**Elastic constant C11, mean nearest-neighbour distance, elastic constant C12 and Debye temperature across crystals with the rock-salt structure**

Calculated values of the elastic constant C11, mean nearest-neighbour distance, elastic constant C12 and Debye temperature are reported here for 13 crystals with the rock-salt structure. All calculations used PET-OMat-S as implemented in UPET 0.3.1.

```
crystal  C11 (GPa)  mean nearest-neighbour distance (Å)  C12 (GPa)  elastic Debye temperature (K)
GaN            308                                2.138        159                          662.7
NbC            582                                2.252        134                          652.6
MgS            136                                2.613         39                          556.7
TbN            325                                2.472         76                          473.0
MgSe           118                                2.754         35                          382.9
CdO            175                                2.392         96                          326.8
SnP            149                                2.799         24                          317.3
MgTe            93                                2.986         23                          285.8
CdSe           107                                2.874         39                          245.0
MnTe            99                                2.881         22                          218.6
SnSb           124                                3.090         10                          207.4
PbTe            90                                3.286         11                          151.9
SnBi           100                                3.177         23                          139.5
```

The table shows elastic constant C11 and mean nearest-neighbour distance moving in opposite directions: where the elastic constant C11 is higher, the mean nearest-neighbour distance is mostly smaller. The tendency does not hold for SnSb compared with CdSe. Although the elastic constant C11 of SnSb is higher, 124 GPa as opposed to 107 GPa, its mean nearest-neighbour distance of 3.090 Å is larger than the 2.874 Å of CdSe. The highest elastic constant C11 in the table belongs to NbC (582 GPa). The lowest belongs to PbTe (90 GPa).